## Selected crystals with the half-Heusler structure and their calculated lattice parameter a, shear modulus, elastic constant C11 and band gap

For 9 crystals with the half-Heusler structure, the lattice parameter a, shear modulus, elastic constant C11 and band gap given here were obtained from calculations with WC, performed in GPAW.

```
crystal,a (Å),shear modulus (GPa),C11 (GPa),band gap (eV)
ScNiSb,6.0339,73,217.22,0.27
ZrNiSn,6.0712,79,257.41,0.51
ZrCoP,5.6470,90,317.05,1.30
HfNiSn,6.0469,84,263.08,0.39
HfInAu,6.3977,57,186.00,0.36
TiInAu,6.2570,46,164.95,0.43
ScPdAs,6.0653,43,154.34,0.49
HfNiGe,5.8036,89,271.50,0.60
ZrCoAs,5.7773,89,296.79,1.23
```

In general, the elastic constant C11 tends to be higher where the shear modulus is higher. A comparison of averages gives a mean elastic constant C11 of 290.42 GPa for the 3 crystals that contain zirconium, against 209.51 GPa for all other entries. Of all the entries, ZrCoP shows the highest elastic constant C11 (317.05 GPa), while ScPdAs shows the lowest elastic constant C11 (154.34 GPa).